# Calculated effective electron mass and lattice parameter a for crystals of space group R3c

Values of effective electron mass and lattice parameter a for 6 crystals of space group R3c. They were calculated in SIESTA with PW91. Mean atomic mass does not depend on the calculations. The formula fixes it.

```
crystal  electron mass (mₑ)   a (Å)  mean atomic mass (u)
ScAlO3                 3.36  5.1162                 23.99
AlInO3                 0.27  5.2116                 37.96
TiRuO3                 1.38  4.8898                 39.39
ScInO3                 0.39  5.4855                 41.55
GaInO3                 0.15  5.3611                 46.51
ScBiO3                 0.72  5.7805                 60.39
```

The largest lattice parameter a is that of ScBiO3, at 5.7805 Å. The smallest lattice parameter a is that of TiRuO3, at 4.8898 Å. There is a tendency here. Crystals with a larger lattice parameter a usually have a higher mean atomic mass. Compare ScAlO3 with TiRuO3. ScAlO3 has the larger lattice parameter a (5.1162 Å against 4.8898 Å), but its mean atomic mass is lower (23.99 u against 39.39 u). The mean lattice parameter a is 5.4607 Å over the 3 crystals that contain scandium. Over the others it is 5.1542 Å.